Calculated density of states near the Fermi level and distance to the site's neighbours for point defects in crystals that contain cobalt

The density of states near the Fermi level and distance to the site's neighbours of 9 point defects in crystals that contain cobalt were calculated with PBEsol, using VASP, and are given in the table.

\begin{tabular}{lrrrr}
\hline
crystal & crystal structure & defect & DOS within 0.4 eV of the Fermi level (states/eV per atom) & mean distance to neighbours (Å) \\
\hline
CoB & Pnma & 25\% Fe & 0.6 & 2.105 \\
TiNbCo4 & F-43m & Ta-doped, cell of 24 atoms & 1.4 & 2.762 \\
Fe5Co2Ni3 & P4/mmm & 20\% Zn & 1.0 & 2.523 \\
CoPd & P3m1 & 6.25\% Fe & 1.0 & 2.627 \\
SrCo2P2 & I4/mmm & 10\% Sb & 0.7 & 2.466 \\
AlCo & P2\_13 & 6.25\% Si & 0.9 & 2.577 \\
Fe5Co4Ni & P4/mmm & 20\% Cu & 0.9 & 2.452 \\
YCo5 & P6/mmm & 10\% Zn & 1.3 & 2.431 \\
Ti4Co7Ge6 & Im-3m & Fe-doped, cell of 34 atoms & 0.6 & 2.363 \\
\hline
\end{tabular}

Of all entries, Ta-doped TiNbCo4 has the largest distance to the site's neighbours, 2.762 Å, and CoB with 25% Fe the smallest distance to the site's neighbours, 2.105 Å. On the whole, density of states near the Fermi level follows distance to the site's neighbours: the larger the distance to the site's neighbours, the higher the density of states near the Fermi level, with exceptions. One exception: the distance to the site's neighbours of AlCo with 6.25% Si is larger than that of YCo5 with 10% Zn, 2.577 Å against 2.431 Å, yet its density of states near the Fermi level, 0.9 states/eV per atom, is lower than 1.3 states/eV per atom. Similar distance to the site's neighbours, different density of states near the Fermi level: Fe5Co4Ni with 20% Cu at 2.452 Å and 0.9 states/eV per atom, YCo5 with 10% Zn at 2.431 Å and 1.3 states/eV per atom.